## Calculated mean nearest-neighbour distance, surface energy and minimum direct gap of films that contain zinc

This table covers 11 films that contain zinc. The mean nearest-neighbour distance, surface energy and minimum direct gap shown for each were computed with AM05, and the runs were done in SIESTA.

```json
[
  {"crystal": "ZnCl2(110)", "crystal structure": "I-42d", "film": "10.3 Å", "mean nearest-neighbour distance (Å)": 2.25, "surface energy (J/m²)": 0.25, "minimum direct gap (eV)": 3.77},
  {"crystal": "ZnTe(11-20)", "crystal structure": "wurtzite", "film": "8.6 Å", "mean nearest-neighbour distance (Å)": 2.61, "surface energy (J/m²)": 0.26, "minimum direct gap (eV)": 2.34},
  {"crystal": "Zn3Cd2S5(11-20)", "crystal structure": "R3m", "film": "3.9 Å", "mean nearest-neighbour distance (Å)": 2.31, "surface energy (J/m²)": 0.33, "minimum direct gap (eV)": 2.91},
  {"crystal": "ZnCd2SeS2(11-20)", "crystal structure": "P3m1", "film": "4.1 Å", "mean nearest-neighbour distance (Å)": 2.39, "surface energy (J/m²)": 0.34, "minimum direct gap (eV)": 2.50},
  {"crystal": "MgZnSe2(10-10)", "crystal structure": "P6_3mc", "film": "3.6 Å", "mean nearest-neighbour distance (Å)": 2.44, "surface energy (J/m²)": 0.35, "minimum direct gap (eV)": 2.70},
  {"crystal": "ZnHgS2(11-20)", "crystal structure": "R3m", "film": "5.9 Å", "mean nearest-neighbour distance (Å)": 2.35, "surface energy (J/m²)": 0.37, "minimum direct gap (eV)": 1.89},
  {"crystal": "Zn5TeSe2S2(100)", "crystal structure": "I-4m2", "film": "8.1 Å", "mean nearest-neighbour distance (Å)": 2.39, "surface energy (J/m²)": 0.39, "minimum direct gap (eV)": 1.81},
  {"crystal": "ZnSnSb2(110)", "crystal structure": "I-42d", "film": "8.8 Å", "mean nearest-neighbour distance (Å)": 2.70, "surface energy (J/m²)": 0.52, "minimum direct gap (eV)": 0.66},
  {"crystal": "BaZn2As2(101)", "crystal structure": "I4/mmm", "film": "11.7 Å", "mean nearest-neighbour distance (Å)": 2.67, "surface energy (J/m²)": 0.70, "minimum direct gap (eV)": 0.57},
  {"crystal": "SrZnNF(100)", "crystal structure": "P4/nmm", "film": "7.3 Å", "mean nearest-neighbour distance (Å)": 2.17, "surface energy (J/m²)": 0.87, "minimum direct gap (eV)": 1.16},
  {"crystal": "Ta2ZnO6(001)", "crystal structure": "P4_2/mnm", "film": "18.3 Å", "mean nearest-neighbour distance (Å)": 1.93, "surface energy (J/m²)": 1.99, "minimum direct gap (eV)": 2.33}
]
```

The minimum direct gap is largest for ZnCl2(110), with 3.77 eV, and smallest for BaZn2As2(101), with 0.57 eV. Crystals with a larger minimum direct gap mostly have a lower surface energy, though the trend is not strict. One exception is Ta2ZnO6(001), with a minimum direct gap of 2.33 eV and a surface energy of 1.99 J/m², compared with ZnSnSb2(110), with a minimum direct gap of 0.66 eV and a surface energy of 0.52 J/m². Its minimum direct gap is larger, but its surface energy is higher. With almost equal minimum direct gap (2.34 eV for ZnTe(11-20), 2.33 eV for Ta2ZnO6(001)), these two still differ clearly in surface energy: 0.26 J/m² against 1.99 J/m².